Minimum optical phonon frequency and maximum zone-centre phonon frequency without LO shift across crystals of space group P6_3/mmc

Below are minimum optical phonon frequency and maximum zone-centre phonon frequency without LO shift of 14 crystals of space group P6_3/mmc. None of the values is measured. They were computed in the unnamed plane-wave code with PBEsol. The formula determines the mean atomic mass. No calculation was involved.

```
crystal  min. optical phonon at Γ (cm⁻¹)  max. phonon at Γ, no LO shift (cm⁻¹)  mean atomic mass (u)
SrIrAs                              51.4                                 247.6                118.25
Rh                                  95.1                                 252.9                102.91
Co                                 119.3                                 255.4                 58.93
TaMn2                               78.9                                 321.0                 96.94
NaCuSi                              65.3                                 351.8                 38.21
ZrP                                109.5                                 391.7                 61.10
TiP                                152.1                                 427.3                 39.42
HfNbN2                              86.6                                 579.4                 74.85
ZrHfN2                              82.7                                 588.5                 74.43
Li2GeC                              31.5                                 603.1                 24.63
Ti2RuC                              52.7                                 618.0                 52.20
HfNb2C                             -59.3                                 632.4                 94.08
Nb2GeC                             101.9                                 633.7                 67.61
Nb2AlC                              84.2                                 654.6                 56.20
```

The minimum optical phonon frequency and the maximum zone-centre phonon frequency without LO shift show no clear relation in this table. Mean minimum optical phonon frequency: 42.2 cm⁻¹ for the 5 crystals that contain carbon, 93.4 cm⁻¹ for all others. Negative entries in the table mark imaginary phonon frequencies. Such a frequency shows that the structure is not stable in this form.